Point defects in crystals that contain tellurium compared by maximum atomic spin moment and gap between filled and empty levels

Calculated values only: maximum atomic spin moment and gap between filled and empty levels of 6 point defects in crystals that contain tellurium, obtained with VASP at the B3LYP level. All calculations start from structures relaxed with PBEsol.

```
crystal     crystal structure                                                              defect  max. spin moment of an atom (μB)  gap between filled and empty levels (eV)
CsGdCdTe3                Cmcm                                          Bi-doped, cell of 36 atoms                             6.884                                      0.91
Cd2TeS                   P3m1  Mn-doped, +3% biaxial strain in the (0001) plane, cell of 36 atoms                             4.434                                      1.47
MgMn3Te4                P-4m2                                        Mg vacancy, cell of 31 atoms                             4.299                                      0.86
K3SbTe4                 I-43m                                          As-doped, cell of 32 atoms                             0.563                                      0.34
HgCdTe2                   R3m                                        Hg vacancy, cell of 27 atoms                             0.153                                      0.43
MgZnHg3Te5               Imm2                          Hg vacancy (site 1 of 3), cell of 29 atoms                             0.000                                      0.00
```

The maximum atomic spin moment mostly follows the gap between filled and empty levels: the larger the one, the larger the other, with some exceptions. Mn-doped Cd2TeS and Bi-doped CsGdCdTe3 go against this: Mn-doped Cd2TeS has the larger gap between filled and empty levels (1.47 eV against 0.91 eV), yet its maximum atomic spin moment is smaller, 4.434 μB against 6.884 μB.

Of all entries, Mn-doped Cd2TeS has the largest gap between filled and empty levels (1.47 eV) and the Hg vacancy in MgZnHg3Te5 the smallest (0.00 eV). The 3 crystals that contain cadmium have a mean gap between filled and empty levels of 0.94 eV. The others average 0.40 eV.